Crystals of space group Pm that contain tin: density and density of states near the Fermi level

Below are density and density of states near the Fermi level of 10 crystals of space group Pm that contain tin. None of the values is measured. They were computed in VASP 6.6.1 with PBE. Mean atomic mass is derived from the formula. It is not an output of the calculations. Whether each crystal can be made is not shown here. Some are purely hypothetical.

| crystal | density (g/cm³) | mean atomic mass (u) | DOS within 0.2 eV of the Fermi level (states/eV per atom) |
|---|---|---|---|
| Si3GeSn4 | 4.62 | 79.0 | 0.1 |
| Ge3Sn4C | 5.53 | 88.1 | 0.2 |
| Si3Ge2SnC2 | 4.60 | 46.5 | 0.3 |
| Cu2AgSn | 8.98 | 88.4 | 0.3 |
| Cu2Ag3PdSn2 | 9.51 | 99.3 | 0.3 |
| Cu3Ag2PdSn2 | 9.42 | 93.8 | 0.3 |
| In3Ag2AuSn2 | 8.41 | 124.3 | 0.4 |
| In2Au3Sn3 | 9.77 | 147.1 | 0.4 |
| Ni3Ag2PdSn2 | 9.79 | 92.0 | 0.6 |
| CoAg2Sn | 9.39 | 98.3 | 0.8 |

For density, Ni3Ag2PdSn2 leads with 9.79 g/cm³. Si3Ge2SnC2 comes last with 4.60 g/cm³. The mean atomic mass and the density tend to rise together. Crystals with a higher mean atomic mass mostly have a higher density. The trend fails for In3Ag2AuSn2 and Ni3Ag2PdSn2. By mean atomic mass, In3Ag2AuSn2 is ahead: 124.3 u against 92.0 u. By density, the result is lower for In3Ag2AuSn2: 8.41 g/cm³ against 9.79 g/cm³. In3Ag2AuSn2 falls below Ni3Ag2PdSn2 in density. It does so with the heavier atoms. The explanation is volume per atom: 24.547 Å³ for In3Ag2AuSn2, 15.596 Å³ for Ni3Ag2PdSn2. Density is mean atomic mass divided by that volume. The 3 crystals that contain germanium have a mean density of 4.92 g/cm³. The others average 9.32 g/cm³. Compare Ge3Sn4C and Cu2AgSn. Their mean atomic masses are 88.1 u and 88.4 u, nearly equal. Their densities are 5.53 g/cm³ and 8.98 g/cm³, clearly apart.